## Results for crystals that contain magnesium: formation energy, mean nearest-neighbour distance and band gap

The following 17 crystals that contain magnesium are shown with formation energy, mean nearest-neighbour distance and band gap. The calculations used PBEsol and were run in SIESTA 5.4.2. The mean atomic mass comes from the chemical formula, not from the calculations.

| crystal | formation energy (eV/atom) | mean nearest-neighbour distance (Å) | mean atomic mass (u) | band gap (eV) |
|---|---|---|---|---|
| MgZn2 (P6_3/mmc) | -0.176 | 2.658 | 51.7 | 0.00 |
| CaMg2Al2 (Cm) | -0.064 | 2.826 | 28.5 | 0.00 |
| MgAgP (P4/nmm) | -0.315 | 2.622 | 54.4 | 0.00 |
| MgScAu2 (Heusler) | -0.802 | 2.862 | 115.8 | 0.00 |
| Mg3CuO4 (Pm-3m) | -2.285 | 2.111 | 25.1 | 0.00 |
| Mg2ZrHfSi2 (P-3m1) | -0.268 | 2.717 | 62.4 | 0.00 |
| Li2MgIn (Heusler) | -0.261 | 2.883 | 38.3 | 0.00 |
| Mg2Bi (P6/mmm) | 0.008 | 3.093 | 85.9 | 0.00 |
| CaMgSnPBr3 (Pmmm) | -1.308 | 2.834 | 64.8 | 0.00 |
| CaMgMn2Bi4 (Pmm2) | -0.062 | 2.995 | 126.3 | 0.00 |
| MgAl10In (C2/m) | 0.038 | 2.833 | 34.1 | 0.00 |
| Sr3Mg3N4 (P2/m) | -0.836 | 2.198 | 39.2 | 0.00 |
| Mg2ZnCd5O8 (Cm) | -1.516 | 2.047 | 50.3 | 0.49 |
| Mg4SnTeSe4 (R3m) | -1.045 | 2.803 | 65.9 | 0.51 |
| Mg5HgSe5S (Cm) | -1.107 | 2.555 | 62.4 | 1.71 |
| Mg5ZnO6 (P4/mmm) | -2.635 | 2.114 | 23.6 | 2.83 |
| Sr2MgSi2O7 (P-42_1m) | -3.168 | 1.815 | 30.6 | 4.54 |

Mg2Bi has the largest mean nearest-neighbour distance in the table, 3.093 Å. Sr2MgSi2O7 has the smallest mean nearest-neighbour distance, 1.815 Å. In general, the larger the mean nearest-neighbour distance, the higher the formation energy. One exception is CaMgSnPBr3 against MgZn2. CaMgSnPBr3 has the larger mean nearest-neighbour distance (2.834 Å against 2.658 Å), but its formation energy is lower: -1.308 eV/atom against -0.176 eV/atom. For mean nearest-neighbour distance, CaMgSnPBr3 and MgAl10In are close, at 2.834 Å and 2.833 Å. For formation energy they are far apart, at -1.308 eV/atom and 0.038 eV/atom.